The table below lists the transverse speed of sound and lattice parameter a of 11 crystals with the wurtzite structure, all of which were calculated with PET-MAD-S 1.6+D3(BJ) in UPET 0.3.1.

```
crystal  transverse speed of sound (km/s)  a (Å)
HgTe                                  1.3   4.61
AlSb                                  2.5   4.34
GaSb                                  2.4   4.30
InAs                                  2.2   4.28
ZnTe                                  2.1   4.28
GaAs                                  2.8   3.97
BeTe                                  2.7   3.97
InN                                   2.8   3.54
ZnO                                   2.6   3.22
GeC                                   5.0   3.21
AlN                                   6.2   3.10
```

As a rule, though not without exceptions, the crystals with a larger lattice parameter a are those with a lower transverse speed of sound. Not all crystals follow the trend, as AlSb and ZnTe show. The lattice parameter a is larger for AlSb (4.34 Å versus 4.28 Å), but the transverse speed of sound of AlSb, 2.5 km/s, is higher than that of ZnTe, 2.1 km/s. ZnO and GeC have nearly the same lattice parameter a, 3.22 Å and 3.21 Å, but clearly different values of transverse speed of sound, namely 2.6 km/s and 5.0 km/s.